Films with (10-10) faces that contain antimony compared by mean nearest-neighbour distance and surface energy

The table covers 7 films with (10-10) faces that contain antimony. For each one it lists the mean nearest-neighbour distance and surface energy, as calculated in UPET with PET-OMAD-S.

| crystal | crystal structure | film | mean nearest-neighbour distance (Å) | surface energy (J/m²) |
|---|---|---|---|---|
| PtSb2(10-10) | P-3m1 | 6.9 Å | 2.62 | 0.792 |
| PtSb(10-10) | NiAs type | 14.6 Å | 2.72 | 0.667 |
| Al2Ga3InSb6(10-10) | P31m | 13.1 Å | 2.65 | 0.496 |
| GaSb(10-10) | wurtzite | 15.2 Å | 2.62 | 0.452 |
| In6Sb5P(10-10) | P-3m1 | 7.3 Å | 2.83 | 0.444 |
| NaSnSb(10-10) | P6_3mc | 3.7 Å | 2.86 | 0.435 |
| LiSbTe2(10-10) | P-3m1 | 7.4 Å | 2.84 | 0.222 |

Of all the crystals listed, PtSb2(10-10) has the highest surface energy (0.792 J/m²) and LiSbTe2(10-10) the lowest (0.222 J/m²). As a rule, the crystals with a larger mean nearest-neighbour distance have a lower surface energy, though the rule is not strict. The tendency does not hold everywhere. Take PtSb(10-10) and GaSb(10-10): PtSb(10-10) has the larger mean nearest-neighbour distance, 2.72 Å against 2.62 Å, but its surface energy of 0.667 J/m² is higher than the 0.452 J/m² of GaSb(10-10).